Calculations with r2SCAN in the unnamed code give the density, band gap and mean nearest-neighbour distance of the 9 crystals that contain hydrogen shown in the table.

| crystal | density (g/cm³) | band gap (eV) | mean nearest-neighbour distance (Å) |
|---|---|---|---|
| ThV2H2 (P6/mmm) | 8.77 | 0.000 | 2.059 |
| ZrHfH4 (R-3m) | 8.48 | 0.000 | 2.045 |
| HfPbH6 (R-3m) | 9.00 | 0.000 | 2.025 |
| NaNbH3O (P-1) | 3.23 | 0.000 | 1.948 |
| Ba2H3Se6N (P-62m) | 4.30 | 0.378 | 1.913 |
| ThNi2H2 (P6/mmm) | 10.33 | 0.000 | 1.898 |
| CaNiH3 (cubic perovskite) | 3.95 | 0.000 | 1.894 |
| NaH2ClO (Cmcm) | 1.83 | 5.747 | 1.495 |
| ZnH4SeN2 (P2_1) | 3.25 | 2.988 | 1.332 |

In general, the larger the band gap, the smaller the mean nearest-neighbour distance, although the trend is not strict. An exception: Ba2H3Se6N has a larger band gap than CaNiH3 (0.378 eV and 0.000 eV), but the mean nearest-neighbour distance of Ba2H3Se6N, 1.913 Å, is larger than that of CaNiH3, 1.894 Å. Reading down the mean nearest-neighbour distance column, the largest value is that of ThV2H2, 2.059 Å, and the smallest value is that of ZnH4SeN2, 1.332 Å.